For each of 6 crystals of four elements, the table gives the elastic constant C44, mean nearest-neighbour distance, Poisson's ratio and Debye temperature as calculated with PBEsol in VASP.

| crystal | C44 (GPa) | mean nearest-neighbour distance (Å) | Poisson's ratio | elastic Debye temperature (K) |
|---|---|---|---|---|
| BaGaGeH (P3m1) | 43.63 | 2.14 | 0.19 | 313.9 |
| GaIn2Sb2As (I-4m2) | 32.86 | 2.66 | 0.28 | 224.9 |
| AlHgSbSe (R3m) | 19.74 | 2.55 | 0.31 | 203.4 |
| RbSn2AsBr2 (P-6m2) | 19.79 | 3.11 | 0.32 | 172.0 |
| ScNbGe2O8 (I-4m2) | 84.87 | 1.80 | 0.32 | 610.0 |
| ZnCdHgS3 (P3m1) | 17.48 | 2.43 | 0.36 | 220.3 |

The largest mean nearest-neighbour distance in the table belongs to RbSn2AsBr2 (3.11 Å), the smallest to ScNbGe2O8 (1.80 Å). Crystals with a larger mean nearest-neighbour distance mostly have a lower Debye temperature. Against this trend, GaIn2Sb2As has a Debye temperature of 224.9 K, which is higher than the 203.4 K of AlHgSbSe, although its mean nearest-neighbour distance of 2.66 Å is larger than the 2.55 Å of AlHgSbSe.